**Computed density and shear modulus for crystals of 5 elements**

Listed below are density and shear modulus of 15 crystals of 5 elements. Every value was calculated with PET-OMAD-S using UPET.

| crystal | density (g/cm³) | shear modulus (GPa) |
|---|---|---|
| LiIn2BiSeS (Imm2) | 5.475 | 11.39 |
| NaBeAgSnSe4 (I-4) | 4.826 | 12.94 |
| MgHgSnSe2S2 (C2) | 5.037 | 13.56 |
| MgZnCd4Te4Se2 (P3m1) | 5.431 | 14.79 |
| ZnHgSnSe2S2 (C2) | 5.705 | 17.45 |
| GaIn4Sb3AsP (Cm) | 5.539 | 21.98 |
| GaIn3Sb2AsP (Pmm2) | 5.457 | 23.11 |
| AlGaIn2Sb2As2 (Pc) | 5.248 | 25.07 |
| AlGa2InSb2As2 (Cm) | 5.178 | 28.09 |
| KNaY4Cu2S8 (Amm2) | 3.880 | 30.46 |
| AlGaIn3As3P2 (Cm) | 4.879 | 30.52 |
| Cd2SiGeAsP3 (P1) | 4.621 | 33.78 |
| Al6Ga4In2As3P9 (P1) | 3.740 | 38.09 |
| BaSr2Al3Si3H3 (R3) | 3.490 | 38.31 |
| Al3GaInB3N8 (Pm) | 4.604 | 120.61 |

In most cases, the shear modulus is lower where the density is higher. GaIn3Sb2AsP runs against this: its density is higher than that of NaBeAgSnSe4 (5.457 g/cm³ against 4.826 g/cm³), yet its shear modulus, 23.11 GPa, is higher than the 12.94 GPa of NaBeAgSnSe4. GaIn4Sb3AsP and MgHgSnSe2S2 also go against the tendency. The density of GaIn4Sb3AsP is higher, 5.539 g/cm³ compared with 5.037 g/cm³, but the shear modulus of GaIn4Sb3AsP is higher, 21.98 GPa compared with 13.56 GPa.